**Fermi velocity and mean nearest-neighbour distance of crystals of space group I4/mmm**

The Fermi velocity and mean nearest-neighbour distance given here for 12 crystals of space group I4/mmm were calculated, with r2SCAN as the method and the unnamed code as the code.

<table>
<tr><th>crystal</th><th>mean Fermi velocity (×10⁵ m/s)</th><th>mean nearest-neighbour distance (Å)</th></tr>
<tr><td>PaC2</td><td>3.95</td><td>1.696</td></tr>
<tr><td>Cu2Sn</td><td>11.47</td><td>2.612</td></tr>
<tr><td>VIr3</td><td>4.32</td><td>2.694</td></tr>
<tr><td>Si3Sn</td><td>14.25</td><td>2.862</td></tr>
<tr><td>Pd2W</td><td>1.98</td><td>2.712</td></tr>
<tr><td>Nb2V</td><td>3.98</td><td>2.739</td></tr>
<tr><td>Ti3Ag</td><td>2.09</td><td>2.803</td></tr>
<tr><td>Mn2Al</td><td>2.26</td><td>2.396</td></tr>
<tr><td>Ti</td><td>3.15</td><td>2.827</td></tr>
<tr><td>CoGe2</td><td>5.38</td><td>2.508</td></tr>
<tr><td>Ta2W</td><td>5.43</td><td>2.783</td></tr>
<tr><td>Ti2AlCu</td><td>3.23</td><td>2.762</td></tr>
</table>

The largest mean nearest-neighbour distance belongs to Si3Sn, at 2.862 Å. The smallest belongs to PaC2, at 1.696 Å. In this table, the Fermi velocity and the mean nearest-neighbour distance show no clear relation.